We ran r2SCAN calculations in VASP 6.6.1 for 15 films with (10-10) faces. The table shows the resulting minimum direct gap, electron affinity and ionisation energy. The relaxed structures come from PBE.

| crystal | crystal structure | film | minimum direct gap (eV) | electron affinity (eV) | ionisation energy (eV) |
|---|---|---|---|---|---|
| LiCl(10-10) | wurtzite | 3.4 Å | 6.87 | 1.2 | 7.98 |
| Rb2SnF6(10-10) | P-3m1 | 10.7 Å | 6.25 | 1.7 | 7.91 |
| BN(10-10) | wurtzite | 19.9 Å | 5.22 | 2.3 | 6.62 |
| KAlMo2O8(10-10) | P-3m1 | 9.7 Å | 0.83 | 5.8 | 6.54 |
| Li3Al2GaO6(10-10) | P31m | 13.9 Å | 2.34 | 3.8 | 6.16 |
| AlP(10-10) | wurtzite | 6.7 Å | 2.54 | 3.9 | 6.01 |
| AlN(10-10) | wurtzite | 8.1 Å | 3.09 | 2.8 | 5.84 |
| Al2GaB3P3N3(10-10) | P31m | 4.8 Å | 1.95 | 3.8 | 5.59 |
| AlGa2In3N6(10-10) | P31m | 5.1 Å | 0.86 | 4.5 | 5.40 |
| SiC(10-10) | wurtzite | 5.4 Å, H-capped | 3.94 | 1.4 | 5.25 |
| TiTl2As2S6(10-10) | P-3 | 11.4 Å | 1.24 | 3.9 | 5.14 |
| BP(10-10) | wurtzite | 13.9 Å | 1.68 | 4.4 | 5.11 |
| AlIn2P3(10-10) | P-3m1 | 6.6 Å | 0.32 | 4.2 | 4.48 |
| PbS(10-10) | P6_3mc | 3.6 Å | 1.05 | 3.3 | 4.38 |
| C(10-10) | P6_3/mmc | 17.4 Å, H-capped | 2.34 | 0.5 | 2.85 |

Where the minimum direct gap is larger, the electron affinity is usually smaller. Compare BN(10-10) and C(10-10). BN(10-10) has a larger minimum direct gap (5.22 eV, against 2.34 eV for C(10-10)), but a larger electron affinity (2.3 eV, against 0.5 eV).

Of all crystals here, LiCl(10-10) has the largest minimum direct gap (6.87 eV) and AlIn2P3(10-10) the smallest minimum direct gap (0.32 eV). Crystals that contain aluminium (7 of them) average 1.70 eV in minimum direct gap, the rest 3.57 eV.